# Calculated density, formation energy, minimum direct gap and mean nearest-neighbour distance of crystals that contain phosphorus

For 12 crystals that contain phosphorus, the density, formation energy, minimum direct gap and mean nearest-neighbour distance were calculated with PBE+D3, using SIESTA. The results are collected in the following table.

| crystal | structure | density (g/cm³) | formation energy (eV/atom) | minimum direct gap (eV) | mean nearest-neighbour distance (Å) |
|---|---|---|---|---|---|
| Al7InP8 | R3m | 2.7 | -0.578 | 2.0 | 2.39 |
| P2O5 | Fdd2 | 2.7 | -1.806 | 5.2 | 1.53 |
| Al2BAsP2 | I-4m2 | 3.0 | -0.295 | 0.8 | 2.25 |
| Al5As3P2 | R3m | 3.1 | -0.558 | 2.2 | 2.42 |
| MgZnPF | P-6m2 | 3.3 | -1.361 | 0.3 | 2.30 |
| Al2InAsP2 | I-4m2 | 3.6 | -0.457 | 1.8 | 2.44 |
| AlIn3P4 | P-43m | 4.1 | -0.340 | 1.2 | 2.47 |
| Ga3In2P5 | C2 | 4.3 | -0.354 | 1.2 | 2.43 |
| GaIn3P4 | P-43m | 4.5 | -0.283 | 0.8 | 2.48 |
| InCuP2O6 | C2 | 4.6 | -1.496 | 0.3 | 1.71 |
| Ga5As3P2 | R3m | 4.7 | -0.390 | 0.7 | 2.42 |
| SnPbP2 | R3m | 5.1 | 0.093 | 0.6 | 2.60 |

The minimum direct gap and the density largely ran against each other: a larger minimum direct gap usually came with a lower density. An exception was found in GaIn3P4 and MgZnPF. Although the minimum direct gap was larger for GaIn3P4 (0.8 eV) than for MgZnPF (0.3 eV), the density of GaIn3P4 was higher: 4.5 g/cm³ against 3.3 g/cm³.